Table of band gap and electron affinity for films that contain oxygen

I ran vdW-DF-cx calculations in SIESTA for 11 films that contain oxygen, and the table gives their band gap and electron affinity. I took the structures from an earlier relaxation with PBEsol.

```
crystal        crystal structure    film  band gap (eV)  electron affinity (eV)
Ba2ZrO4(001)              I4/mmm  13.4 Å           2.91                   0.383
ZrTiO4(001)                 P2_1  15.2 Å           2.64                   1.533
HfO2(100)               P4_2/nmc   3.6 Å           3.89                   2.129
MgZnO2(010)                 C2/m   7.5 Å           0.95                   3.489
ZrGeO4(001)               I4_1/a   5.3 Å           3.70                   3.551
HfTiO4(010)             P2_12_12   7.6 Å           2.61                   3.727
LiNbO3(11-20)                R3c  10.3 Å           3.04                   3.847
SiGeO4(110)               C222_1   5.0 Å           4.42                   4.000
NbAlO4(100)                 C2/m  17.4 Å           3.12                   4.496
TaVO5(010)                P2_1/m   5.6 Å           2.04                   4.678
TaPO5(100)                P4/nmm   9.7 Å           2.47                   4.999
```

At the top of the band gap range is SiGeO4(110) with 4.42 eV, and at the bottom is MgZnO2(010) with 0.95 eV. There is no clear trend linking the electron affinity to the band gap in these results. Although MgZnO2(010) and ZrGeO4(001) match closely in electron affinity (3.489 eV against 3.551 eV), their band gap is clearly different (0.95 eV against 3.70 eV).